# Outward shift of the neighbours, maximum shift of a host atom and defect formation energy for a set of point defects in crystals that contain arsenic

Calculations with r2SCAN in the unnamed code provided the outward shift of the neighbours, maximum shift of a host atom and defect formation energy of the 9 point defects in crystals that contain arsenic in the table.

| crystal | crystal structure | defect | mean outward shift of neighbours (Å) | max. shift of a host atom (Å) | defect formation energy (eV) |
|---|---|---|---|---|---|
| Al2AsP | R3m | P-on-As antisite, cell of 64 atoms | -0.06 | 0.06 | -0.250 |
| LaAs | rock salt | As vacancy, cell of 31 atoms | 0.08 | 0.08 | 0.070 |
| Ga6Sb2AsP3 | C2 | P-on-Ga antisite (site 2 of 3), cell of 48 atoms | 0.03 | 0.26 | 2.346 |
| In7As6P | R3 | P-on-In antisite (site 2 of 3), cell of 28 atoms | -0.10 | 0.11 | 2.645 |
| In5As2P2N | R3m | In vacancy (site 2 of 5), cell of 29 atoms | 0.52 | 0.82 | 2.870 |
| Ga2In3As5 | R3m | As vacancy (site 4 of 5), cell of 39 atoms | -0.13 | 0.77 | 2.896 |
| Ga3As2P | I-4m2 | Ga vacancy (next to 2 As and 2 P), cell of 29 atoms | -0.16 | 0.25 | 4.232 |
| Y8SbAs3Te4 | R-3m | As vacancy, cell of 31 atoms | 0.04 | 0.06 | 4.669 |
| RuAs2 | Pnnm | As-on-Ru antisite, cell of 24 atoms | 0.13 | 0.16 | 5.062 |

The defect formation energy ranges from -0.250 eV for the P-on-As antisite in Al2AsP to 5.062 eV for the As-on-Ru antisite in RuAs2. The maximum shift of a host atom and the defect formation energy show no systematic relation here.

The defects are treated as neutral. Defect energies are given with respect to exchange of atoms with the pure elements.